A comparison of density of states near the Fermi level and defect formation energy across point defects in crystals that contain niobium

This table summarizes calculated values of density of states near the Fermi level and defect formation energy for 14 point defects in crystals that contain niobium. Each value comes from PBEsol, as implemented in VASP.

| crystal | crystal structure | defect | DOS within 0.4 eV of the Fermi level (states/eV per atom) | defect formation energy (eV) |
|---|---|---|---|---|
| ScNbC2 | R-3m | Sc-on-Nb antisite, cell of 28 atoms | 0.23 | 1.4 |
| BaSrNb2O6 | P4/mmm | O vacancy (site 3 of 3), cell of 29 atoms | 0.27 | 6.4 |
| ZrNbC2 | R-3m | C vacancy, cell of 27 atoms | 0.28 | 0.5 |
| TiNbPb2O6 | P4/mmm | Ti-on-Pb antisite, cell of 30 atoms | 0.30 | −1.1 |
| Hf2NbCN2 | P3m1 | C vacancy, cell of 23 atoms | 0.32 | 1.6 |
| TaNbC2 | R-3m | C interstitial, cell of 29 atoms | 0.33 | 5.0 |
| NbSiC2 | P6_3mc | Si vacancy, cell of 31 atoms | 0.38 | 4.6 |
| Ti3NbCN3 | R3m | Ti-on-Nb antisite, cell of 32 atoms | 0.38 | −1.1 |
| Ti5NbN6 | C2/m | Nb-on-Ti antisite (site 1 of 3), cell of 36 atoms | 0.42 | 1.4 |
| Nb4AsP3 | Pmm2 | Nb vacancy (site 1 of 4), cell of 31 atoms | 0.46 | 4.9 |
| Ti3NbSi3Ge | Pm | Ge-on-Si antisite (site 3 of 3), cell of 32 atoms | 0.59 | 0.3 |
| Nb5Te4 | I4/m | Te interstitial, cell of 28 atoms | 0.63 | 6.1 |
| Nb2PtRu | P4/mmm | Ru-on-Nb antisite, cell of 32 atoms | 0.77 | 0.1 |
| TiNb2Mo4 | Fmm2 | Nb-on-Ti antisite, cell of 28 atoms | 0.79 | −0.1 |

The density of states near the Fermi level ranges from 0.23 states/eV per atom for the Sc-on-Nb antisite in ScNbC2 to 0.79 states/eV per atom for the Nb-on-Ti antisite in TiNb2Mo4. There is no evident connection here between the density of states near the Fermi level and the defect formation energy. For the 6 entries that contain carbon, the mean density of states near the Fermi level comes to 0.32 states/eV per atom. The other entries average 0.53 states/eV per atom.